Calculations with WC in FLEUR MaX-R8.1 gave the band gaps shown here. The set covers 13 crystals that contain selenium. Before these calculations, the geometries were relaxed with PBEsol. Mean atomic mass is a property of the formula, not an output of the calculations.

| crystal | mean atomic mass (u) | band gap (eV) |
|---|---|---|
| NaMg2AlSe4 (I-42m) | 51.8 | 2.41 |
| CsAuSe (Cmcm) | 136.3 | 1.61 |
| K2SeBr6 (Fm-3m) | 70.7 | 1.48 |
| Mg3CdTeSeS2 (Pmm2) | 57.0 | 1.37 |
| MgCd2SeS2 (P3m1) | 65.4 | 0.99 |
| LiInSe2 (R-3m) | 69.9 | 0.77 |
| Pb2SeS (C2/m) | 131.4 | 0.18 |
| MgCdHgSe3 (P3m1) | 95.7 | 0.18 |
| Pb2SeS (R-3m) | 131.4 | 0.17 |
| Cd2SeS (P4/mmm) | 84.0 | 0.00 |
| Li2CrSe2 (P-4m2) | 44.8 | 0.00 |
| Cd2Hg2SeS3 (P3m1) | 100.1 | 0.00 |
| NbWSe4 (Cmmm) | 98.8 | 0.00 |

The mean atomic mass and the band gap show no clear relation in this table. The 4 crystals that contain magnesium have a mean band gap of 1.24 eV. The rest average 0.47 eV.